Distance to the site's neighbours and maximum gap near the Fermi level across point defects in crystals that contain oxygen

This brief covers 6 point defects in crystals that contain oxygen. The distance to the site's neighbours and maximum gap near the Fermi level in the table come from my r2SCAN calculations in GPAW.

```
crystal,crystal structure,defect,mean distance to neighbours (Å),max. gap near the Fermi level (eV)
K2CaC2O6,R-3m,"Ba-doped, cell of 44 atoms",2.813,4.84
MgZnO2,P3m1,25% Al,1.806,2.53
Ta2O5,C2/c,10% N,1.982,1.77
BaHf2PbO6,Pmm2,16.7% N,2.231,1.51
SiGe2SnO8,C2/m,12.5% Cl,2.485,1.25
ZnO,wurtzite,25% N,1.956,0.69
```

Across this table, knowing the maximum gap near the Fermi level says little about the distance to the site's neighbours.